# Debye temperature and density across crystals that contain silicon, as calculated

UPET calculations at the PET-MAD-S 1.6 level supplied the Debye temperature and density of the 9 crystals that contain silicon collected here. Mean atomic masses are fixed by the formula alone and are not outputs of the calculations.

```
crystal,elastic Debye temperature (K),density (g/cm³),mean atomic mass (u)
Si4Ge6SnPb (Pmm2),314,5.05,73
ZrSi3Ge2N8 (Pm),405,4.23,31
FeSi (P2_13),680,6.51,42
Y5Si3Ge (P6_3/mcm),344,4.67,67
NbInSi2O8 (I-4m2),662,5.10,33
Si4GeSn (Imm2),407,3.69,51
TaNb3Si3Ge (Pm),391,7.83,77
TiPdSi2 (Pmn2_1),390,6.13,53
HfSi4GeN8 (I-4),620,5.28,34
```

Si4Ge6SnPb has the lowest Debye temperature in the set, 314 K, while that of FeSi is the highest, at 680 K. Sorting the table by mean atomic mass reveals a broad trend: crystals with a higher mean atomic mass mostly have a lower Debye temperature. One pair that goes against it is FeSi and ZrSi3Ge2N8. Although FeSi has the higher mean atomic mass, 42 u compared with 31 u, its Debye temperature of 680 K is higher than the 405 K of ZrSi3Ge2N8. The 6 crystals that contain germanium have a mean Debye temperature of 414 K, against 577 K for the rest.